For 13 crystals of four elements, the degree of spin polarisation near the Fermi level, density of states near the Fermi level and net spin moment per atom given below were calculated at the optB88-vdW level using SIESTA. Prior to these calculations, all structures were relaxed using PBE+D3(BJ). The mean atomic mass requires no calculation beyond the formula and is given for reference.

| crystal | structure | degree of spin polarisation (%) | mean atomic mass (u) | DOS within 0.2 eV of the Fermi level (states/eV per atom) | net moment per atom (μB) |
|---|---|---|---|---|---|
| VInSe2S2 | P-6m2 | 34.9 | 64.64 | 0.7 | 0.1 |
| VWSeS3 | P3m1 | 37.7 | 68.32 | 0.4 | 0.1 |
| Al2CuSiO6 | P-3m1 | 96.0 | 24.16 | 0.3 | 0.1 |
| VMoSe2S2 | P-6m2 | 48.3 | 61.49 | 0.4 | 0.1 |
| VWSe2S2 | P-6m2 | 46.7 | 76.14 | 0.4 | 0.1 |
| HfTaVSe6 | P3m1 | 37.7 | 98.25 | 0.5 | 0.1 |
| HfTiVTe6 | P3m1 | 39.5 | 115.88 | 0.5 | 0.1 |
| ZrHfVTe6 | P3m1 | 44.5 | 120.70 | 0.5 | 0.1 |
| HfTaVTe6 | P3m1 | 35.8 | 130.66 | 0.6 | 0.1 |
| HfVSnTe6 | P3m1 | 43.8 | 123.75 | 0.6 | 0.2 |
| HfVPtTe6 | P3m1 | 52.3 | 132.23 | 0.5 | 0.2 |
| VInTe2Se2 | P-6m2 | 4.4 | 96.48 | 0.6 | 0.2 |
| VPtSe2S2 | C2/m | 66.1 | 78.01 | 0.4 | 0.2 |

In general, the density of states near the Fermi level is lower where the degree of spin polarisation near the Fermi level is higher, although the trend is not strict. HfVPtTe6 and VWSeS3 run against this tendency. The degree of spin polarisation near the Fermi level of HfVPtTe6 is higher (52.3 % against 37.7 %), yet its density of states near the Fermi level is higher (0.5 states/eV per atom against 0.4 states/eV per atom). The highest degree of spin polarisation near the Fermi level in the table belongs to Al2CuSiO6 (96.0 %). The lowest belongs to VInTe2Se2 (4.4 %).